Exercise on crystals of space group P-62m that contain germanium: lattice parameter a and density of states near the Fermi level

Using VASP 6.6.1 at the PBE level, we computed the lattice parameter a and density of states near the Fermi level of 9 crystals of space group P-62m that contain germanium. The table collects these results.

\begin{tabular}{lrr}
\hline
crystal & a (Å) & DOS within 0.2 eV of the Fermi level (states/eV per atom) \\
\hline
Ti3Co3Si2Ge & 6.05 & 0.8 \\
CoMoGe & 6.09 & 0.9 \\
Ru6Si2Ge & 6.13 & 0.9 \\
Hf3Co3Si2Ge & 6.30 & 0.6 \\
Ti3Ir3Si2Ge & 6.32 & 0.7 \\
NiPdGe & 6.34 & 0.3 \\
Zr3Co3Si2Ge & 6.36 & 0.7 \\
PdIrGe & 6.48 & 0.6 \\
TiPdGe & 6.65 & 0.5 \\
\hline
\end{tabular}

Along Ti3Co3Si2Ge 0.8 states/eV per atom, Zr3Co3Si2Ge 0.7 states/eV per atom, Hf3Co3Si2Ge 0.6 states/eV per atom, where a single element is replaced by the next one down its group, the density of states near the Fermi level decreases steadily. Crystals with a higher density of states near the Fermi level mostly have a smaller lattice parameter a, although this is a tendency rather than a strict rule. Zr3Co3Si2Ge and Hf3Co3Si2Ge go against this. The density of states near the Fermi level is higher for Zr3Co3Si2Ge (0.7 states/eV per atom) than for Hf3Co3Si2Ge (0.6 states/eV per atom), whereas the lattice parameter a of Zr3Co3Si2Ge, 6.36 Å, is larger than that of Hf3Co3Si2Ge, 6.30 Å.

Calculations of this kind do not tell us whether all of these crystals can be made, and some of them exist only on paper.